We calculate the band gap and effective hole mass of 7 crystals that contain sulfur with LDA, using VASP, and collect the values in the table below. Before these calculations, we relax all crystal structures with PBE+D3(BJ). The formula alone fixes the mean atomic mass, so this column is not a calculated result.

```
crystal    structure  band gap (eV)  mean atomic mass (u)  hole mass (mₑ)
Sc2SeS2        P-3m1            1.0                    47             1.2
BaBiS2F       P4/nmm            0.8                    86             0.9
Sn3Se2S4         P-1            0.7                    71             0.7
Cu2WSe2S2       Fmm2            1.1                    76             0.7
Sn3Se2S4       P-3m1            0.7                    71             0.6
PtSnS4          C2/m            0.7                    74             0.5
ZrSn3S8         P2/m            0.3                    59             0.4
```

Where the band gap is larger, the effective hole mass is mostly larger too. Cu2WSe2S2 departs from this tendency: its band gap is larger than that of BaBiS2F (1.1 eV against 0.8 eV), yet its effective hole mass is smaller (0.7 mₑ against 0.9 mₑ).

The 4 crystals that contain tin have a mean band gap of 0.6 eV, the others a mean of 1.0 eV. Cu2WSe2S2 has the largest band gap in the table, at 1.1 eV, and ZrSn3S8 the smallest, at 0.3 eV.